The density and formation energy of crystals that contain tellurium, as calculated

For 12 crystals that contain tellurium, I calculated the density and formation energy with MACE-MPA-0+D3(BJ) in MACE 0.3.16, and the results are in the table below.

| crystal | density (g/cm³) | formation energy (eV/atom) |
|---|---|---|
| Al2TeSe (P3m1) | 3.94 | -0.45 |
| In4Te2SeS (Pm) | 5.31 | -0.39 |
| NbCu3Te4 (P-43m) | 6.54 | -0.19 |
| Cd2Hg6Te6SeS (Pm) | 7.21 | -0.19 |
| Bi2Sb6Te6SeS5 (Pm) | 6.32 | -0.26 |
| As4TeSe4O (Cm) | 5.40 | -0.21 |
| MgHgTeSe (R3m) | 5.80 | -0.58 |
| Ga2TeSe (P-3m1) | 5.32 | -0.44 |
| KNaLi2Te2 (Pmma) | 3.56 | -1.06 |
| MgCdTe2 (P3m1) | 4.75 | -0.58 |
| Cd4Hg4TeSe4S3 (Imm2) | 6.49 | -0.37 |
| BiSb5Te6 (P3m1) | 6.90 | -0.13 |

Where the density is higher, the formation energy tends to be higher too. MgHgTeSe doesn't follow this. Its density is higher than that of In4Te2SeS (5.80 g/cm³ against 5.31 g/cm³), yet its formation energy, -0.58 eV/atom, is lower than the -0.39 eV/atom of In4Te2SeS. In terms of formation energy, the range runs from -1.06 eV/atom for KNaLi2Te2 up to -0.13 eV/atom for BiSb5Te6. Keep in mind that some of these crystals exist only on paper, and the calculations say nothing about whether each one can be made.